Calculated work function and mean nearest-neighbour distance of films with (010) faces

The table lists the work function and mean nearest-neighbour distance of 17 films with (010) faces, calculated with PBEsol in VASP.

| crystal | crystal structure | film | work function (eV) | mean nearest-neighbour distance (Å) |
|---|---|---|---|---|
| Ca2GaAg(010) | Amm2 | 4.1 Å | 2.60 | 2.7968 |
| AlGa3Sb4(010) | Cm | 6.5 Å | 4.67 | 2.6509 |
| AlCo2Ir(010) | Immm | 6.1 Å | 4.98 | 2.4253 |
| MgCd3S4(010) | P2_1/m | 5.7 Å | 4.79 | 2.6006 |
| Al6Ni5Cu(010) | Cmmm | 12.2 Å | 4.76 | 2.4514 |
| ScTi2N3(010) | Immm | 8.6 Å | 2.65 | 2.0627 |
| TaNb3As2P2(010) | Cm | 5.1 Å | 4.57 | 2.4680 |
| PtRu5(010) | Pmmn | 12.9 Å | 5.29 | 2.5915 |
| TiNi(010) | P2_1/m | 9.9 Å | 4.35 | 2.4442 |
| NiSi(010) | – | 10 Å, Ni at the surface | 4.95 | 2.3114 |
| NaCoO2(010) | Pmmn | 4.3 Å | 3.70 | 2.0018 |
| IrTe2(010) | C2/m | 8.0 Å | 4.85 | 2.5421 |
| In2Pd(010) | I4/mmm | 7.3 Å | 4.44 | 2.8132 |
| WMoO4(010) | Cmmm | 7.0 Å | 5.49 | 1.9364 |
| CoNiCu(010) | Imm2 | 3.5 Å | 4.92 | 2.3825 |
| TaWSi(010) | Ima2 | 12.0 Å | 4.02 | 2.5335 |
| Fe3Co(010) | Immm | 5.9 Å | 4.94 | 2.3973 |

In2Pd(010) has the largest mean nearest-neighbour distance in the table at 2.8132 Å, while WMoO4(010) has the smallest at 1.9364 Å. The mean nearest-neighbour distance varies without a discernible dependence on the work function.